The table lists the surface energy and band gap of 14 films that contain zinc. All values were calculated with PBEsol in GPAW.

| crystal | crystal structure | film | surface energy (J/m²) | band gap (eV) |
|---|---|---|---|---|
| MgZnTe2(11-20) | P3m1 | 4.4 Å | 0.28 | 2.829 |
| Zn2SO(010) | Cm | 5.2 Å | 0.64 | 2.175 |
| ZnCuPt2(110) | Heusler | 6.4 Å | 1.80 | 0.000 |
| ZnTe(10-10) | wurtzite | 14.8 Å | 0.30 | 1.590 |
| TiZn2Pd(110) | P4/mmm | 6.4 Å | 1.60 | 0.000 |
| ZnAlSbTe(11-20) | R3m | 4.3 Å | 0.42 | 1.752 |
| ZnNiSn2(11-20) | P-3m1 | 4.2 Å | 0.99 | 0.000 |
| Zn5Te4Se(100) | I-4 | 4.7 Å | 0.51 | 1.954 |
| ZnSnAs2(110) | I-42d | 8.3 Å | 0.65 | 0.414 |
| ZnTl2GeSe4(100) | I-42m | 4.0 Å | 0.32 | 0.837 |
| ZnCdO2(11-20) | P3m1 | 5.1 Å | 0.83 | 1.120 |
| RbZnBr3(10-10) | P6_3/mmc | 19.1 Å | 0.09 | 3.120 |
| Mg3Zn2O5(001) | Immm | 7.5 Å | 2.19 | 0.945 |
| ZnHgSe2(100) | Pna2_1 | 7.2 Å | 0.25 | 1.085 |

Crystals with a higher surface energy mostly have a smaller band gap. There are exceptions. Zn2SO(010) is an exception. Its surface energy is higher than that of ZnHgSe2(100) (0.64 J/m² against 0.25 J/m²). Yet its band gap is larger: 2.175 eV against 1.085 eV.

The 3 crystals that contain oxygen have a mean surface energy of 1.22 J/m². The others have a mean of 0.66 J/m². Compare Zn2SO(010) (surface energy 0.64 J/m², band gap 2.175 eV) with ZnSnAs2(110) (surface energy 0.65 J/m², band gap 0.414 eV). The surface energy is close, the band gap is clearly different. Mg3Zn2O5(001) has the highest surface energy in the table, 2.19 J/m². RbZnBr3(10-10) has the lowest surface energy, 0.09 J/m².